Listed below are the work function and net spin moment per atom of 12 films with (100) faces, as calculated in VASP 6.6.1 with PBE. The calculations were performed on crystal structures that had first been relaxed with PBEsol.

```
crystal,crystal structure,film,work function (eV),net moment per atom (μB)
CrO2(100),–,"9 Å, O at the surface",6.000,0.667
Cr2SO3(100),–,"9 Å, S at the surface",5.721,0.668
V5Se2O8(100),–,"11 Å, Se at the surface",5.116,0.341
TlFeNiS2(100),I-4m2,3.7 Å,4.631,0.448
MnAs(100),Pnma,5.4 Å,4.616,1.422
MnAlGe(100),P4/nmm,9.6 Å,4.554,0.750
Ni2Cu(100),I4/mmm,6.2 Å,4.554,0.373
Fe2Co5(100),C2/m,8.1 Å,4.441,1.957
Mn2Sb(100),P4/nmm,7.7 Å,4.220,1.866
MnFe3Co(100),–,"11 Å, Mn at the surface",4.089,2.481
Fe4Ni(100),C2/m,5.7 Å,4.088,2.337
LiMnAs(100),P4/nmm,3.8 Å,3.348,1.087
```

The net spin moment per atom ranges from 0.341 μB for V5Se2O8(100) to 2.481 μB for MnFe3Co(100). Crystals with a larger net spin moment per atom tend to have a smaller work function, although the relation is not strict. The tendency does not hold for Cr2SO3(100) and Ni2Cu(100). The net spin moment per atom is 0.668 μB for Cr2SO3(100) and 0.373 μB for Ni2Cu(100), but the work function of Cr2SO3(100), 5.721 eV, is larger than the 4.554 eV of Ni2Cu(100). The mean net spin moment per atom is 1.806 μB for the 4 crystals that contain iron and 0.897 μB for those that do not.